**Table of band gap and formation energy for a set of crystals that contain phosphorus**

Calculations with PBE in Quantum ESPRESSO have now been completed for 10 crystals that contain phosphorus, and the table presents the resulting band gap and formation energy. The mean atomic mass is included for reference. It is obtained from the formula and does not depend on the calculations.

| crystal | structure | band gap (eV) | mean atomic mass (u) | formation energy (eV/atom) |
|---|---|---|---|---|
| In3Sb2P | I-4m2 | 0.000 | 103.16 | -0.1229 |
| Sb2AsP | R3m | 0.000 | 87.35 | 0.1872 |
| GaIn5As3P3 | P31m | 0.000 | 80.13 | -0.2386 |
| Ba3ZnP2O | P4/mmm | 0.613 | 79.33 | -1.2712 |
| Ga2In2As3P | C2 | 0.000 | 78.10 | -0.2938 |
| Ba3MgP2O | P4/mmm | 0.560 | 73.46 | -1.2421 |
| K2Zn3P2I2 | Ima2 | 2.288 | 65.56 | -0.6509 |
| AlGa2AuP4 | Pm | 0.000 | 60.91 | -0.2545 |
| Ga5In3P8 | P3m1 | 0.623 | 58.80 | -0.3170 |
| MgSiP2 | Pna2_1 | 1.839 | 28.58 | -0.4415 |

Taking separately the 3 crystals that contain arsenic, one obtains a mean band gap of 0.000 eV. The other crystals give a mean of 0.846 eV. On the whole, formation energy and band gap move in opposite directions across the table, although individual crystals depart from this. K2Zn3P2I2 and Ba3ZnP2O form an exception: the higher formation energy belongs to K2Zn3P2I2 (-0.6509 eV/atom, compared with -1.2712 eV/atom), whereas its band gap (2.288 eV) is larger than that of Ba3ZnP2O (0.613 eV).